Calculations with PBE0 in the unnamed plane-wave code gave the band gaps of 9 crystals that contain phosphorus, which are listed here. Structural relaxation preceded these calculations and was carried out with PBEsol. The mean atomic mass is derived from the formula of each crystal and is not a calculated quantity.

| crystal | structure | mean atomic mass (u) | band gap (eV) |
|---|---|---|---|
| Ga2AsP | Pm | 61.34 | 2.63 |
| Sr3P2O8 | R-3m | 34.83 | 8.28 |
| AlIn4Sb2P3 | R3m | 82.27 | 0.67 |
| AlGaInP3 | C222 | 50.74 | 2.89 |
| AlGaInP3 | Imm2 | 50.74 | 2.88 |
| AlGaIn4P6 | P3m1 | 61.82 | 2.03 |
| Al2AsP | Pm | 39.96 | 2.64 |
| Ga7AsP6 | Cm | 53.49 | 2.88 |
| RbCd4P3 | R-3m | 78.50 | 1.21 |

- Where the band gap is larger, the mean atomic mass is usually lower.
- The tendency does not hold for AlGaInP3 (C222) and Al2AsP. Although AlGaInP3 (C222) has the larger band gap, 2.89 eV compared with 2.64 eV, its mean atomic mass of 50.74 u is higher than the 39.96 u of Al2AsP.
- At 8.28 eV, the band gap of Sr3P2O8 is the largest in the set. That of AlIn4Sb2P3, 0.67 eV, is the smallest.
- Ga2AsP and Al2AsP match closely in band gap (2.63 eV, 2.64 eV) but not in mean atomic mass (61.34 u, 39.96 u).